Density of states near the Fermi level and work function: calculated values for films that contain barium

For 8 films that contain barium, the density of states near the Fermi level and work function were calculated with LDA in VASP. The results are listed in the table below. Structural relaxation preceded the calculations and was done with PBEsol.

| crystal | crystal structure | film | DOS within 0.2 eV of the Fermi level (states/eV per atom) | work function (eV) |
|---|---|---|---|---|
| BaMn2Sb2(101) | I4/mmm | 4.2 Å | 1.0 | 4.293 |
| BaTl2(10-10) | P6_3/mmc | 9.1 Å | 1.1 | 4.163 |
| Ba2Ag2CS(11-20) | P-6m2 | 6.4 Å | 0.6 | 3.353 |
| BaNiAgP2(100) | I-4m2 | 8.2 Å | 0.6 | 4.117 |
| Ba2N(11-20) | R-3m | 9.9 Å | 0.5 | 2.333 |
| BaSrSi4(100) | I-4m2 | 9.0 Å | 0.4 | 3.204 |
| BaRu2As2(101) | I4/mmm | 11.8 Å | 0.7 | 4.474 |
| BaCu2As2(100) | I4/mmm | 10.5 Å | 0.5 | 4.124 |

With some exceptions, the crystals with larger work functions are also those with higher densities of states near the Fermi level. BaRu2As2(101) and BaTl2(10-10) run against this tendency. Although the work function of BaRu2As2(101) is larger, 4.474 eV as against 4.163 eV, its density of states near the Fermi level (0.7 states/eV per atom) is lower than that of BaTl2(10-10) (1.1 states/eV per atom). BaTl2(10-10) has the highest density of states near the Fermi level in the table (1.1 states/eV per atom). The lowest density of states near the Fermi level is found for BaSrSi4(100) (0.4 states/eV per atom).